# Table of gap between filled and empty levels, outward shift of the neighbours and maximum shift of a host atom for point defects in crystals that contain gallium

Below are the gap between filled and empty levels, outward shift of the neighbours and maximum shift of a host atom of 9 point defects in crystals that contain gallium. All values come from PBEsol calculations run in VASP.

\begin{tabular}{lrrrrr}
\hline
crystal & crystal structure & defect & gap between filled and empty levels (eV) & mean outward shift of neighbours (Å) & max. shift of a host atom (Å) \\
\hline
Ga3Sb2As & I-4m2 & Ga vacancy (next to 4 Sb), cell of 29 atoms & 0.00 & -0.4 & 0.43 \\
AlGa2As2P & Imm2 & P-on-As antisite, cell of 30 atoms & 1.30 & -0.1 & 0.07 \\
Zn2Al3GaO8 & R-3m & O vacancy (next to 2 Al, 1 Ga and 1 Zn), cell of 27 atoms & 2.26 & -0.1 & 0.37 \\
AlGa2N3 & P3m1 & Al-on-Ga antisite (site 1 of 4), cell of 48 atoms & 2.39 & 0.0 & 0.05 \\
Ga4InP5 & R3m & Ga vacancy (site 3 of 4), cell of 29 atoms & 0.00 & -0.2 & 0.22 \\
GaAl3As4 & R3m & Ga-on-Al antisite (site 1 of 3), −2\% biaxial strain in the (0001) plane, cell of 32 atoms & 1.10 & 0.0 & 0.00 \\
Al4Ga4AsP7 & P3m1 & Al vacancy (site 2 of 4), cell of 47 atoms & 0.00 & -0.2 & 0.20 \\
AlGa3Sb3As & R3m & Ga vacancy (site 2 of 3), −1.5\% biaxial strain in the (0001) plane, cell of 31 atoms & 0.00 & -0.4 & 0.38 \\
GaInAs2 & Cm & In-on-Ga antisite (site 1 of 3), cell of 24 atoms & 0.02 & 0.1 & 0.13 \\
\hline
\end{tabular}

Splitting the table gives a mean gap between filled and empty levels of 1.18 eV for the 6 crystals that contain aluminium and 0.01 eV for all others. Where the gap between filled and empty levels is larger, the outward shift of the neighbours is mostly larger too. Compare the O vacancy in Zn2Al3GaO8 and the In-on-Ga antisite in GaInAs2: the gap between filled and empty levels is 2.26 eV for the O vacancy in Zn2Al3GaO8 and 0.02 eV for the In-on-Ga antisite in GaInAs2, while the outward shift of the neighbours is −0.1 Å and 0.1 Å. So the crystal with the larger gap between filled and empty levels here has the smaller outward shift of the neighbours.